The following table holds calculated shear modulus, Poisson's ratio, mean nearest-neighbour distance and bulk modulus for 14 crystals that contain lithium. Quantum ESPRESSO was used with PBEsol for all of them.

```
crystal	shear modulus (GPa)	Poisson's ratio	mean nearest-neighbour distance (Å)	bulk modulus (GPa)
Li2AgI3 (Cmc2_1)	4.98	0.38	2.75	19.05
LiAg3Br4 (Pm-3m)	11.85	0.38	2.82	46.69
NaLiS (half-Heusler)	13.38	0.33	2.67	34.40
Li2ICl (P4/mmm)	16.81	0.24	2.75	26.37
NaLiCl2 (P4/mmm)	18.20	0.25	2.69	29.65
NaLiSe (P4/nmm)	20.54	0.23	2.69	31.62
Li4BrCl3 (Pm-3m)	22.10	0.23	2.58	33.10
LiNi2Sn (Heusler)	29.00	0.39	2.56	126.53
LiCdN (half-Heusler)	29.75	0.36	2.30	97.71
LiSbS2 (R-3m)	30.05	0.25	2.69	49.42
Li2AuGe (F-43m)	35.75	0.29	2.66	71.80
LiGa2Rh (Heusler)	42.49	0.35	2.59	123.64
LiTi2N3 (Cmcm)	73.67	0.28	1.93	140.54
LiTaO3 (P6_322)	118.83	0.24	2.00	191.64
```

LiAg3Br4 has the largest mean nearest-neighbour distance, with 2.82 Å. LiTi2N3 has the smallest, with 1.93 Å. As a rule, a larger mean nearest-neighbour distance goes with a lower bulk modulus in this table. Not every pair follows the trend. For LiAg3Br4, the mean nearest-neighbour distance is 2.82 Å and the bulk modulus is 46.69 GPa. For NaLiCl2, they are 2.69 Å and 29.65 GPa. So LiAg3Br4 has the larger mean nearest-neighbour distance but the higher bulk modulus. Compare Li4BrCl3 with LiGa2Rh. The mean nearest-neighbour distance is almost equal, 2.58 Å against 2.59 Å. The bulk modulus is not, 33.10 GPa against 123.64 GPa.